For 10 crystals of space group I4/mmm that contain copper, the Drude plasma energy, elastic constant C12 and shear modulus were calculated with PBEsol using the unnamed plane-wave code, and the results are collected in the table.

| crystal | Drude plasma energy (eV) | C12 (GPa) | shear modulus (GPa) |
|---|---|---|---|
| ZrCu2Si2 | 3.114 | 106.42 | 75.63 |
| V3Cu2 | 4.072 | 169.69 | 73.17 |
| Ta3Cu2 | 4.790 | 183.04 | 72.26 |
| HfCu2Si2 | 3.448 | 121.16 | 69.02 |
| NiCu2Pt | 5.901 | 197.93 | 61.64 |
| Ta2CuRu | 5.722 | 236.85 | 60.29 |
| Ta2CuRh | 6.101 | 240.72 | 57.20 |
| CuPd3 | 5.040 | 184.20 | 56.86 |
| ScCu2 | 4.674 | 106.68 | 48.28 |
| Nb2CuRu | 5.759 | 223.96 | 47.23 |

Ta2CuRh gave the highest Drude plasma energy of all the crystals listed (6.101 eV), and ZrCu2Si2 gave the lowest Drude plasma energy (3.114 eV). Crystals with a higher elastic constant C12 mostly had a higher Drude plasma energy as well. The tendency did not hold for Ta2CuRu and NiCu2Pt. Although the elastic constant C12 of Ta2CuRu was higher (236.85 GPa, compared with 197.93 GPa), its Drude plasma energy came out lower (5.722 eV, compared with 5.901 eV). Averaged over the 3 crystals that contain tantalum, the Drude plasma energy was 5.538 eV. For the other crystals, the mean was 4.573 eV.